# Calculated minimum direct gap, effective electron mass and effective hole mass for crystals that contain tellurium

Calculations with LDA in PySCF gave minimum direct gap, effective electron mass and effective hole mass for 6 crystals that contain tellurium, as tabulated below. Before the calculations, each structure was relaxed with rVV10.

| crystal | minimum direct gap (eV) | electron mass (mₑ) | hole mass (mₑ) |
|---|---|---|---|
| MoTeSe (P6_3mc) | 1.15 | 0.6 | 1.014 |
| Si4Sn4Te9S3 (P1) | 1.00 | 0.5 | 0.681 |
| Sn4TeSeS2 (Pm) | 0.71 | 0.4 | 0.625 |
| Pb4TeSeS2 (Pm) | 0.41 | 0.2 | 0.201 |
| GeSb2Te2Se2 (R3m) | 0.39 | 0.1 | 0.163 |
| GeBi3SbTe7 (P3m1) | 0.31 | 0.1 | 0.081 |

MoTeSe has the largest minimum direct gap, 1.15 eV, and GeBi3SbTe7 the smallest, 0.31 eV. Every crystal holds the same rank for minimum direct gap as for effective hole mass.